Calculated band gaps of crystals that contain indium

The table lists the band gaps of 15 crystals that contain indium, calculated with PBE in SIESTA 5.4.2. The structures entering these calculations are those obtained earlier by relaxation with PBEsol. Unlike the other columns, the mean atomic mass is taken from the formula, not from the calculations.

\begin{tabular}{lrr}
\hline
crystal & band gap (eV) & mean atomic mass (u) \\
\hline
Mn3In2Co3N2 (Pmmm) & 0.00 & 59.93 \\
InSe (Pnnm) & 0.38 & 96.90 \\
InFeO3 (R32) & 0.25 & 43.73 \\
Al5InN6 (Cm) & 2.79 & 27.81 \\
Al2InAs2P (P3m1) & 1.03 & 58.27 \\
Sc3InN4 (Pmm2) & 1.38 & 38.21 \\
Nb6InPb (Pm-3) & 0.00 & 109.93 \\
AlGa2InAs4 (P-4m2) & 0.52 & 72.62 \\
Sr3NbInO7 (I4mm) & 0.00 & 48.55 \\
Ga2In2SbAs3 (Pm) & 0.00 & 89.45 \\
Ba2TaInO6 (P4/mmm) & 0.76 & 66.64 \\
Ga2In2SbAs2P (Pmm2) & 0.00 & 83.96 \\
Ga3In3Sb5P (P31m) & 0.00 & 99.45 \\
InAlN2 (Pmc2\_1) & 1.53 & 42.45 \\
InAlN2 (Cmmm) & 1.71 & 42.45 \\
\hline
\end{tabular}

Taking the 5 crystals that contain aluminium as a group, their mean band gap is 1.52 eV, against 0.28 eV for all others. On the whole, a larger band gap goes with a lower mean atomic mass. InSe and Mn3In2Co3N2 depart from this pattern. The band gap is larger for InSe (0.38 eV) than for Mn3In2Co3N2 (0.00 eV), yet the mean atomic mass of InSe, at 96.90 u, is higher than the 59.93 u found for Mn3In2Co3N2. AlGa2InAs4 and Sr3NbInO7 form a second exception: AlGa2InAs4 has the larger band gap (0.52 eV against 0.00 eV), yet its mean atomic mass is higher (72.62 u against 48.55 u).